The table lists elastic constant C13, elastic constant C33 and density for 11 crystals of space group P4mm. All values are calculated with PET-OMat-S in UPET.

| crystal | C13 (GPa) | C33 (GPa) | density (g/cm³) |
|---|---|---|---|
| Co3Ni3Pt2 | 117.3 | 244.3 | 12.72 |
| SrY2Si2 | 21.8 | 37.1 | 2.91 |
| CoCu2Pt | 144.6 | 193.6 | 12.49 |
| MnFe4Ni3Pt2 | 157.0 | 278.5 | 11.33 |
| TiAlInCu | 76.2 | 147.4 | 6.41 |
| Ga2Fe3Co3C | 137.4 | 226.2 | 8.21 |
| TiCuAgW | 112.1 | 197.6 | 10.75 |
| Na2Re2AsP | 38.4 | 65.7 | 7.63 |
| TaAlCoRu | 148.3 | 301.8 | 10.85 |
| TiVMnCu | 138.9 | 163.6 | 6.88 |
| TiTaNb2N4 | 161.3 | 456.5 | 9.15 |

Mostly, a crystal with a higher elastic constant C33 also has a higher density. An exception is TiTaNb2N4: its elastic constant C33 is higher than that of CoCu2Pt (456.5 GPa against 193.6 GPa), yet its density is lower (9.15 g/cm³ against 12.49 g/cm³). Of all entries, Co3Ni3Pt2 has the highest density and SrY2Si2 the lowest density, with 12.72 g/cm³ and 2.91 g/cm³.